**Calculated defect formation energy and outward shift of the neighbours of point defects in crystals that contain phosphorus**

The values in this table come from SevenNet-l3i5 calculations in SevenNet and cover the defect formation energy and outward shift of the neighbours of 10 point defects in crystals that contain phosphorus.

| crystal | crystal structure | defect | defect formation energy (eV) | mean outward shift of neighbours (Å) |
|---|---|---|---|---|
| GaAlP2 | R3m | P vacancy (next to 3 Al and 1 Ga), cell of 27 atoms | 3.7 | −0.197 |
| Ga5As4P | R3m | As vacancy (site 4 of 4), cell of 29 atoms | 2.6 | −0.103 |
| Mg3P2 | P-3m1 | Mg vacancy (4-fold site), cell of 29 atoms | 1.5 | 0.103 |
| KCrP2S7 | C2 | S vacancy (site 4 of 4), cell of 32 atoms | 0.9 | −0.308 |
| ZnSnAsP | Cc | P-on-Sn antisite, cell of 32 atoms | 0.9 | −0.220 |
| CrAsP | C2/m | P-on-As antisite, cell of 36 atoms | −0.4 | −0.048 |
| AlGaIn2P4 | R3m | Ga-on-In antisite (site 2 of 2), cell of 32 atoms | −0.5 | −0.120 |
| B6PN5 | R3 | B-on-P antisite, cell of 48 atoms | −0.8 | −0.129 |
| Al2In2AsP3 | Pm | Al-on-In antisite (next to 1 As and 3 P), cell of 32 atoms | −0.8 | −0.146 |
| GaBP2 | R3m | B vacancy, cell of 27 atoms | −0.8 | −0.280 |

Sorting by defect formation energy leaves the outward shift of the neighbours without a recognizable pattern. Each defect is neutral, and its energy is given for exchange of atoms with the pure elements.